For 12 single layers, the electron affinity and minimum direct gap were computed at the r2SCAN+rVV10 level with VASP. The table gives the results. The crystal structures had been relaxed with PBEsol before these calculations.

| crystal | electron affinity (eV) | minimum direct gap (eV) |
|---|---|---|
| CdGeCl6 | 4.9 | 3.167 |
| ZrSnS4 | 5.2 | 1.833 |
| ZrSn2S6 | 5.6 | 1.787 |
| TaReS4 | 4.4 | 1.696 |
| MoTeSe | 3.7 | 1.477 |
| ZrPtS4 | 4.9 | 1.468 |
| CoPS4 | 4.9 | 1.448 |
| ZrSe2 | 5.2 | 1.398 |
| Bi3SbTe6 | 4.3 | 1.305 |
| WMoTe4 | 3.7 | 1.288 |
| SnSe | 3.3 | 0.911 |
| ZrTi2S6 | 5.7 | 0.614 |

At the top of the minimum direct gap range stands CdGeCl6 with 3.167 eV. At the bottom stands ZrTi2S6 with 0.614 eV. Knowing the minimum direct gap of a crystal here says little about its electron affinity. MoTeSe and ZrPtS4 nearly match in minimum direct gap (1.477 eV and 1.468 eV). In electron affinity they are clearly apart, with 3.7 eV for MoTeSe and 4.9 eV for ZrPtS4.